Crystals that contain aluminium: volume per atom, formation energy and density

Calculations with SevenNet-0 in SevenNet gave the volume per atom, formation energy and density of the 10 crystals that contain aluminium in this table. The mean atomic mass is not a calculated result. It follows from the formula.

```
crystal,volume per atom (Å³),formation energy (eV/atom),mean atomic mass (u),density (g/cm³)
AlGa (R-3m),17.406,0.01,48.35,4.613
TiNb2Al9 (C2/m),16.006,-0.41,39.71,4.120
Al2PBr (Pmn2_1),27.131,-0.42,41.21,2.522
Al2CdS4 (I-4),23.362,-0.99,42.09,2.992
Sc6AlN7 (C2/m),11.047,-1.82,28.20,4.239
LuAl2BiO6 (R3),10.774,-2.71,53.39,8.229
LuSc3Al2Ga2O12 (R3),10.677,-2.99,34.76,5.406
La3Ti2AlO9 (P-3m1),11.934,-3.25,45.56,6.339
LuAlO3 (Imma),10.120,-3.35,49.99,8.202
La2ScAlO6 (P4/mbm),12.241,-3.43,44.58,6.047
```

At 27.131 Å³, the volume per atom of Al2PBr is the largest. At 10.120 Å³, that of LuAlO3 is the smallest. As a tendency, the density is lower where the volume per atom is larger.

An exception: La3Ti2AlO9 has a larger volume per atom than LuSc3Al2Ga2O12 (11.934 Å³ against 10.677 Å³), and still its density of 6.339 g/cm³ is higher than that of LuSc3Al2Ga2O12, 5.406 g/cm³. The higher density of La3Ti2AlO9 comes from its heavier atoms alone: mean atomic mass 45.56 u, compared with 34.76 u for LuSc3Al2Ga2O12. This outweighs its larger volume per atom, since density is mass over volume per atom. The tendency fails for La2ScAlO6 and Sc6AlN7 too. With 12.241 Å³ against 11.047 Å³, the volume per atom of La2ScAlO6 is larger, yet its density, 6.047 g/cm³, is higher than the 4.239 g/cm³ found for Sc6AlN7. Although La2ScAlO6 has more volume per atom than Sc6AlN7, its mean atomic mass is 44.58 u against 28.20 u. As density is mean atomic mass over volume per atom, this makes La2ScAlO6 the denser.

Whether all these crystals can be made is not shown by such calculations, and some of them exist only on paper.